### Effective electron mass and density, crystals that contain tin

The table below holds effective electron mass and density for 13 crystals that contain tin. All values were calculated with PBEsol using VASP 6.6.1.

| crystal | structure | electron mass (mₑ) | density (g/cm³) |
|---|---|---|---|
| Ba4HfSnPb2O12 | I4/mmm | 0.21 | 8.1 |
| ZrHf4SnO12 | I222 | 0.94 | 4.2 |
| SnC2O6 | C222 | 0.65 | 3.7 |
| GeSnO4 | P321 | 0.42 | 3.5 |
| Si3SnC4 | Pmm2 | 0.29 | 4.5 |
| Ti2SnO6 | C222 | 1.58 | 2.7 |
| ZrTiSn2O6 | P4mm | 0.32 | 5.9 |
| TiSnO4 | P312 | 1.88 | 2.6 |
| ZrSi2SnO8 | I-4m2 | 0.43 | 5.0 |
| Ba3Sn2O7 | I4/mmm | 0.36 | 6.9 |
| Zn3SnO4 | Imm2 | 0.49 | 5.9 |
| SiGe3Sn2N8 | Pm | 0.23 | 5.3 |
| Mg4SiSnO8 | F-43m | 0.33 | 4.2 |

Where the density is higher, the effective electron mass is mostly smaller. Exception: Zn3SnO4 has the higher density (5.9 g/cm³ vs 4.2 g/cm³ for Mg4SiSnO8), but its effective electron mass is larger (0.49 mₑ vs 0.33 mₑ). Crystals that contain titanium: 3, mean density 3.7 g/cm³. All others: mean 5.1 g/cm³.